# Formation energy, mean nearest-neighbour distance and net spin moment per atom across crystals of two elements

Below are PBEsol values of formation energy, mean nearest-neighbour distance and net spin moment per atom for 7 crystals of two elements, obtained with Quantum ESPRESSO 7.5.

```json
[
  {"crystal": "CrGe (P2_13)", "formation energy (eV/atom)": -0.051, "mean nearest-neighbour distance (Å)": 2.3797, "net moment per atom (μB)": 0.38},
  {"crystal": "Ni5Pt (C2/m)", "formation energy (eV/atom)": -0.010, "mean nearest-neighbour distance (Å)": 2.4535, "net moment per atom (μB)": 0.60},
  {"crystal": "Mn3Ni5 (Im-3m)", "formation energy (eV/atom)": 0.026, "mean nearest-neighbour distance (Å)": 2.4539, "net moment per atom (μB)": 1.74},
  {"crystal": "FeNi3 (I4/mmm)", "formation energy (eV/atom)": -0.073, "mean nearest-neighbour distance (Å)": 2.4645, "net moment per atom (μB)": 1.15},
  {"crystal": "FeCu (WC type)", "formation energy (eV/atom)": 0.160, "mean nearest-neighbour distance (Å)": 2.4751, "net moment per atom (μB)": 1.20},
  {"crystal": "CoCu3 (Cu3Au type)", "formation energy (eV/atom)": 0.193, "mean nearest-neighbour distance (Å)": 2.5028, "net moment per atom (μB)": 0.31},
  {"crystal": "MnAu4 (I4/m)", "formation energy (eV/atom)": -0.068, "mean nearest-neighbour distance (Å)": 2.8118, "net moment per atom (μB)": 0.81}
]
```

The mean nearest-neighbour distance ranges from 2.3797 Å for CrGe to 2.8118 Å for MnAu4. Here the mean nearest-neighbour distance does not follow the formation energy in any evident way.